# Work function and density of states near the Fermi level, calculated for films with (010) faces

Calculated with PBEsol in VASP, the work function and density of states near the Fermi level of 11 films with (010) faces are listed here.

```
crystal	crystal structure	film	work function (eV)	DOS within 0.2 eV of the Fermi level (states/eV per atom)
NiSi2SbP2(010)	–	11 Å, Sb at the surface	4.5	0.4
In3Sn(010)	Cm	5.5 Å	4.2	0.7
Ti2WMoC4(010)	C2/m	7.6 Å	4.2	0.5
TiPtSi2(010)	–	11 Å, Si at the surface	4.0	0.8
TaAsO(010)	P2_1/c	8.4 Å	4.4	0.3
Ta3CN2(010)	Ama2	13.5 Å	4.7	0.4
Al2Cu(010)	Cmmm	5.8 Å	4.5	0.4
IrWO5(010)	Amm2	7.8 Å	5.8	0.3
Au3Pt(010)	C2/m	4.3 Å	5.2	0.6
ZrTiSi2(010)	Pmc2_1	5.1 Å	4.0	1.2
InNi2Sb(010)	Pmn2_1	6.1 Å	4.1	0.8
```

Density of states near the Fermi level and work function tend to move in opposite directions in this table. Au3Pt(010) and TaAsO(010) go against this tendency. The density of states near the Fermi level of Au3Pt(010) is 0.6 states/eV per atom and that of TaAsO(010) is 0.3 states/eV per atom, but the work function of Au3Pt(010), 5.2 eV, is larger than that of TaAsO(010), 4.4 eV. For the 3 crystals that contain titanium, the work function averages 4.1 eV. The remaining crystals average 4.7 eV.